We calculated the volumes per atom of 12 crystals that contain strontium with PBEsol in VASP and give the results in the table. Unlike the other columns, the mean atomic mass comes from the formula, not from the calculations.

| crystal | volume per atom (Å³) | mean atomic mass (u) |
|---|---|---|
| SrHfSb6 (P4/mmm) | 26.12 | 124.58 |
| SrHfZn3CdSb4 (Pm) | 23.98 | 106.17 |
| SrAlPt (P-6m2) | 24.19 | 103.23 |
| SrNi2Ge2 (I4/mmm) | 17.35 | 70.05 |
| SrCaPb2O6 (P4/mmm) | 14.97 | 63.81 |
| Sr2NbPbO6 (P4/mmm) | 14.63 | 57.13 |
| Sr2WO5 (C2/m) | 17.15 | 54.88 |
| SrAlP (P4/nmm) | 26.10 | 48.53 |
| Sr2ZrRuO6 (C2/m) | 12.83 | 46.35 |
| Sr3CdF8 (C2/m) | 15.23 | 43.94 |
| SrLaCuBO5 (P4bm) | 12.24 | 42.32 |
| Sr2ZrMnO6 (P4/mmm) | 12.60 | 41.74 |

On the whole, the volume per atom rises with the mean atomic mass: where the mean atomic mass is higher, the volume per atom tends to be larger too. One case against the tendency: SrNi2Ge2 has a mean atomic mass of 70.05 u and SrAlP one of 48.53 u, but the volume per atom of SrNi2Ge2 (17.35 Å³) is smaller than that of SrAlP (26.10 Å³). The largest volume per atom in the set belongs to SrHfSb6 at 26.12 Å³, the smallest to SrLaCuBO5 at 12.24 Å³. Split by whether they contain oxygen, the crystals give mean volumes per atom of 14.07 Å³ (the 6 that do) and 22.16 Å³ (the rest).